### Mean nearest-neighbour distance and band gap across crystals that contain tellurium

We calculated the mean nearest-neighbour distance and band gap of 9 crystals that contain tellurium with PBE+D4, using VASP 6.6.1, and collected the results in the table below.

| crystal | mean nearest-neighbour distance (Å) | band gap (eV) |
|---|---|---|
| BiTe (P-3m1) | 3.1016 | 0.00 |
| HgTe (zinc blende) | 2.8350 | 0.00 |
| ZnHgTeS (P3m1) | 2.4660 | 0.00 |
| Ga3InTe2Se2 (P3m1) | 2.5750 | 0.34 |
| HgTe (P3_221) | 2.7578 | 0.40 |
| NaAlTe2 (I4/mcm) | 2.8361 | 1.23 |
| Ba4Te3Se (Pm-3m) | 3.4464 | 1.65 |
| Ba2TeSe (P4/mmm) | 3.3998 | 1.70 |
| Ba4TeSe3 (Pm-3m) | 3.3504 | 1.83 |

The mean nearest-neighbour distance is largest for Ba4Te3Se (3.4464 Å) and smallest for ZnHgTeS (2.4660 Å). Ordering the crystals by rising mean nearest-neighbour distance puts them roughly in order of rising band gap too.

BiTe and HgTe (P3_221) run the other way. The mean nearest-neighbour distance of BiTe, at 3.1016 Å, is larger than the 2.7578 Å of HgTe (P3_221), yet the band gap of BiTe is smaller, at 0.00 eV against 0.40 eV. HgTe (zinc blende) and NaAlTe2 are almost level in mean nearest-neighbour distance, at 2.8350 Å and 2.8361 Å. In band gap they are well apart, at 0.00 eV and 1.23 eV.

Band gaps calculated with PBE+D4 are usually smaller than measured ones.